## The density and minimum optical phonon frequency of crystals that contain boron

We collect here the density and minimum optical phonon frequency of 6 crystals that contain boron. r2SCAN+rVV10 calculations in VASP 6.6.1 provide every value.

```
crystal        density (g/cm³)  min. optical phonon at Γ (cm⁻¹)
BN (P6_3/mmc)            2.329                            54.36
AlB2N3 (Fmm2)            2.512                            45.80
BAs (P-6m2)              3.833                            27.82
B2Te3 (R-3c)             4.912                            26.99
BSbP2 (P-3m1)            4.438                           -65.96
BSb (P-6m2)              4.732                          -129.67
```

As a rule, the crystals with the higher density show the lower minimum optical phonon frequency. One exception involves B2Te3 and BSbP2. Although B2Te3 has the higher density, with 4.912 g/cm³ against 4.438 g/cm³, its minimum optical phonon frequency of 26.99 cm⁻¹ is higher than that of BSbP2, -65.96 cm⁻¹. The table lists imaginary phonon frequencies as negative numbers. Any negative entry therefore marks a structure that is not stable in the form given.